Listed below are the density, formation energy and volume per atom of 14 crystals of four elements. All values were calculated with PBEsol in VASP. These results say nothing about whether each crystal can be made, and some of them have only been proposed on paper.

| crystal | structure | density (g/cm³) | formation energy (eV/atom) | volume per atom (Å³) |
|---|---|---|---|---|
| Y4Mg2GeSb3 | Amm2 | 5.63 | -0.8422 | 24.844 |
| Sc2GaAuGe2 | Pmm2 | 7.91 | -0.6140 | 17.561 |
| CrWMo2N4 | P3m1 | 10.68 | -0.5658 | 9.401 |
| NbMo3C2N2 | P3m1 | 8.75 | -0.4998 | 10.267 |
| CoNi7Si4Ge4 | Pm | 7.29 | -0.4783 | 12.416 |
| Zn3Cd4HgTe8 | C2 | 6.10 | -0.3485 | 31.751 |
| GaIn4Sb4As | Cm | 5.67 | -0.0981 | 31.978 |
| Ge2Sb2Te3S2 | Cm | 5.55 | -0.0849 | 27.769 |
| W2MoSiGe5 | C2 | 10.74 | -0.0799 | 14.689 |
| Ag2Sb2Te3Se | I4/mmm | 7.37 | -0.0497 | 25.935 |
| CoNi2PdPt | Pc | 12.78 | 0.0314 | 12.418 |
| YIn4As3N8 | P3m1 | 6.02 | 0.0783 | 15.251 |
| Ca2Ag2TeC | P-6m2 | 5.58 | 0.0785 | 21.612 |
| KPtS6I | P-31m | 3.74 | 0.0805 | 27.329 |

In general, the density is lower for crystals whose volume per atom is larger. Compared with Ca2Ag2TeC, Zn3Cd4HgTe8 has the larger volume per atom (31.751 Å³ against 21.612 Å³), yet its density is higher, at 6.10 g/cm³ against 5.58 g/cm³. With a mean atomic mass of 116.7 u against 72.6 u for Ca2Ag2TeC, Zn3Cd4HgTe8 has the higher density even though its volume per atom is larger.